# Calculated formation energy, maximum zone-centre phonon frequency without LO shift and elastic constant C12 of crystals with the half-Heusler structure

The formation energy, maximum zone-centre phonon frequency without LO shift and elastic constant C12 were calculated for 18 crystals with the half-Heusler structure. The method is SevenNet-0. The program is SevenNet.

<table>
<tr><th>crystal</th><th>formation energy (eV/atom)</th><th>max. phonon at Γ, no LO shift (cm⁻¹)</th><th>C12 (GPa)</th></tr>
<tr><td>KNaO</td><td>-1.073</td><td>221.4</td><td>10</td></tr>
<tr><td>TiRhAs</td><td>-0.852</td><td>198.0</td><td>128</td></tr>
<tr><td>HfNiSi</td><td>-0.743</td><td>262.4</td><td>115</td></tr>
<tr><td>NiPtSi</td><td>-0.608</td><td>333.0</td><td>169</td></tr>
<tr><td>ErAgSn</td><td>-0.526</td><td>138.1</td><td>63</td></tr>
<tr><td>CoPtSi</td><td>-0.494</td><td>360.7</td><td>178</td></tr>
<tr><td>YRuBi</td><td>-0.454</td><td>136.4</td><td>62</td></tr>
<tr><td>LuHgSn</td><td>-0.366</td><td>121.1</td><td>64</td></tr>
<tr><td>CoSiGe</td><td>-0.312</td><td>266.4</td><td>127</td></tr>
<tr><td>LuCdSn</td><td>-0.283</td><td>143.5</td><td>55</td></tr>
<tr><td>MnNiAs</td><td>-0.219</td><td>229.7</td><td>73</td></tr>
<tr><td>CoMoSi</td><td>-0.189</td><td>291.6</td><td>154</td></tr>
<tr><td>AlCuRh</td><td>-0.149</td><td>295.9</td><td>150</td></tr>
<tr><td>KInPt</td><td>-0.147</td><td>157.3</td><td>21</td></tr>
<tr><td>MgCuBi</td><td>-0.119</td><td>163.5</td><td>49</td></tr>
<tr><td>AlCuAg</td><td>0.054</td><td>226.3</td><td>90</td></tr>
<tr><td>HfAgSn</td><td>0.204</td><td>137.9</td><td>77</td></tr>
<tr><td>KInCu</td><td>0.272</td><td>137.1</td><td>-2</td></tr>
</table>

Crystals with a higher maximum zone-centre phonon frequency without LO shift mostly have a higher elastic constant C12. KNaO is an exception. Its maximum zone-centre phonon frequency without LO shift is higher than that of LuHgSn (221.4 cm⁻¹ against 121.1 cm⁻¹). But its elastic constant C12 is lower: 10 GPa against 64 GPa.

The largest value of the elastic constant C12 is 178 GPa, for CoPtSi. The smallest is -2 GPa, for KInCu. Compare HfAgSn (maximum zone-centre phonon frequency without LO shift 137.9 cm⁻¹) with KInCu (maximum zone-centre phonon frequency without LO shift 137.1 cm⁻¹). The maximum zone-centre phonon frequency without LO shift is nearly the same. The elastic constant C12 is not: 77 GPa against -2 GPa. Split the table into the 3 crystals that contain potassium and the rest. The mean elastic constant C12 is 10 GPa for the first group and 104 GPa for the second.